This table contains density of states near the Fermi level, work function and mean nearest-neighbour distance of 9 films that contain niobium, computed at the r2SCAN level with the unnamed code.

| crystal | crystal structure | film | DOS within 0.2 eV of the Fermi level (states/eV per atom) | work function (eV) | mean nearest-neighbour distance (Å) |
|---|---|---|---|---|---|
| LiNb2O5(010) | Pmmn | 12.1 Å | 0.226 | 3.14 | 1.892 |
| NbO(110) | Pm-3m | 10.9 Å | 0.484 | 3.15 | 2.069 |
| TiTa3NbC5(100) | – | 9 Å, Ti at the surface | 0.277 | 3.98 | 2.094 |
| NbNi4P2(001) | P4_2/mnm | 7.0 Å | 0.731 | 4.73 | 2.253 |
| Nb2Ni(100) | I4/mcm | 6.2 Å | 1.344 | 3.50 | 2.513 |
| Ta2NbSi2Ge4(001) | – | 13 Å, Ge at the surface | 0.643 | 4.37 | 2.619 |
| Sc2Nb2AgAu(010) | Cm | 9.1 Å | 0.799 | 3.58 | 2.748 |
| Ta6Nb(10-10) | R-3 | 10.6 Å | 1.189 | 4.40 | 2.765 |
| Nb4Sn3(101) | I4/mmm | 10.6 Å | 0.696 | 3.67 | 2.814 |

Where the density of states near the Fermi level is higher, the mean nearest-neighbour distance is usually larger too. An exception is seen for Nb2Ni(100) and Nb4Sn3(101): Nb2Ni(100) has the higher density of states near the Fermi level of the two (1.344 states/eV per atom against 0.696 states/eV per atom), yet its mean nearest-neighbour distance is smaller (2.513 Å against 2.814 Å).